For 12 crystals that contain arsenic, the mean nearest-neighbour distance, bulk modulus, minimum direct gap and Young's modulus were calculated in GPAW with WC, and the table collects the results.

| crystal | mean nearest-neighbour distance (Å) | bulk modulus (GPa) | minimum direct gap (eV) | Young's modulus (GPa) |
|---|---|---|---|---|
| Ga5As4P (I-4) | 2.42 | 74.05 | 0.584 | 108.77 |
| Al4As3P (Amm2) | 2.42 | 76.13 | 1.290 | 104.09 |
| Al3As2P (P3m1) | 2.41 | 77.23 | 2.081 | 105.46 |
| Al2SbAs (P-4m2) | 2.53 | 62.36 | 0.643 | 85.13 |
| GaAs (wurtzite) | 2.46 | 70.90 | 0.336 | 102.95 |
| AlB2AsP2 (I-4m2) | 2.08 | 124.23 | 0.576 | 214.05 |
| AlAs (wurtzite) | 2.46 | 72.63 | 1.698 | 97.00 |
| AlInAs2 (P-4m2) | 2.51 | 64.72 | 0.625 | 83.12 |
| ZrCoAs (half-Heusler) | 2.50 | 166.82 | 1.965 | 225.62 |
| Ga4As3P (Amm2) | 2.42 | 74.84 | 0.592 | 109.77 |
| RuAs2 (Pnnm) | 2.44 | 166.93 | 0.784 | 277.23 |
| Al3AsP2 (I-4m2) | 2.39 | 82.22 | 1.748 | 111.00 |

Of all entries, the Young's modulus was highest for RuAs2 (277.23 GPa) and lowest for AlInAs2 (83.12 GPa). As a tendency, crystals with a higher Young's modulus also showed a higher bulk modulus.

A counterexample was Ga5As4P compared with Al4As3P. Its Young's modulus of 108.77 GPa exceeded the 104.09 GPa of Al4As3P, but its bulk modulus of 74.05 GPa was lower than the 76.13 GPa of Al4As3P. The tendency also failed for Ga4As3P and Al3As2P. Here Ga4As3P was the crystal with the higher Young's modulus, 109.77 GPa compared with 105.46 GPa, and still its bulk modulus was lower than that of Al3As2P: 74.84 GPa against 77.23 GPa.